# Copper vacancies: calculated density of states near the Fermi level and maximum shift of a host atom

The table lists the density of states near the Fermi level and maximum shift of a host atom of 12 copper vacancies, as calculated at the PBEsol level with Quantum ESPRESSO.

| crystal | crystal structure | defect | DOS within 0.4 eV of the Fermi level (states/eV per atom) | max. shift of a host atom (Å) |
|---|---|---|---|---|
| AlCuRu | Fmmm | Cu vacancy, cell of 23 atoms | 0.62 | 0.14 |
| SrCuP | P6_3/mmc | Cu vacancy, cell of 23 atoms | 0.18 | 0.09 |
| Al2Cu | antifluorite | Cu vacancy, cell of 23 atoms | 0.30 | 0.03 |
| Al5Cu4Ir | P4/m | Cu vacancy, cell of 29 atoms | 0.25 | 0.11 |
| AlCuTe2 | P-3m1 | Cu vacancy, cell of 35 atoms | 0.34 | 0.12 |
| AlCu | P4/mmm | Cu vacancy, +1.5% biaxial strain in the (001) plane, cell of 31 atoms | 0.30 | 0.13 |
| Cu3Ag | Cu3Au type | Cu vacancy, cell of 31 atoms | 0.31 | 0.12 |
| Cu3Pt | Cu3Au type | Cu vacancy, cell of 31 atoms | 0.53 | 0.04 |
| SrCu2Ge2 | I4/mmm | Cu vacancy, cell of 24 atoms | 0.37 | 0.10 |
| NiCu2 | Immm | Cu vacancy, cell of 26 atoms | 0.93 | 0.06 |
| CuO | P4_2/mmc | Cu vacancy, cell of 31 atoms | 0.53 | 0.18 |
| YAl8Cu4 | I4/mmm | Cu vacancy, cell of 25 atoms | 0.28 | 0.08 |

The highest density of states near the Fermi level in the table is found for the Cu vacancy in NiCu2 (0.93 states/eV per atom), and the lowest for the Cu vacancy in SrCuP (0.18 states/eV per atom). From the values obtained, no clear connection between the density of states near the Fermi level and the maximum shift of a host atom is found.